**Calculated Debye temperature and formation energy across crystals that contain silver**

Using PET-MAD-S 1.6 in UPET 0.3.1, we calculated the Debye temperature and formation energy of 17 crystals that contain silver, and the results are listed below.

```
crystal	elastic Debye temperature (K)	formation energy (eV/atom)
Na3AgF4 (Pm-3m)	332.8	-2.48
MgCuAg (Imma)	317.2	-0.08
CuAg3Ge4P4S4 (R3m)	305.8	-0.18
RbKAlAgF6 (F-43m)	292.1	-3.08
Cu2AgPt (I4/mmm)	265.0	-0.05
Ti2AlAg (P3m1)	246.1	-0.05
Na3LiAgBr2Cl3 (Imm2)	245.7	-1.71
TiAg3 (Imm2)	242.4	0.15
Ba2Ag2BiSb (P-6m2)	202.0	-0.88
CuAg5As2S8 (C2)	198.9	-0.19
Ag3PSe4 (Pmn2_1)	174.9	-0.17
BaTiAg2Se4 (I222)	170.7	-1.15
ScInAg2S4 (P222_1)	169.4	-0.95
AgAuPd2Sn (P3m1)	163.2	-0.17
In2Ag2Te3S (C2)	160.2	-0.42
CuAg3Hg2Sn2Te8 (C2)	144.1	-0.19
Ag3SbTe4 (C2/m)	143.5	-0.07
```

Knowing the formation energy of a crystal in this set tells you little about its Debye temperature. For formation energy, the extremes are TiAg3 (0.15 eV/atom), with the highest value, and RbKAlAgF6 (−3.08 eV/atom), with the lowest value.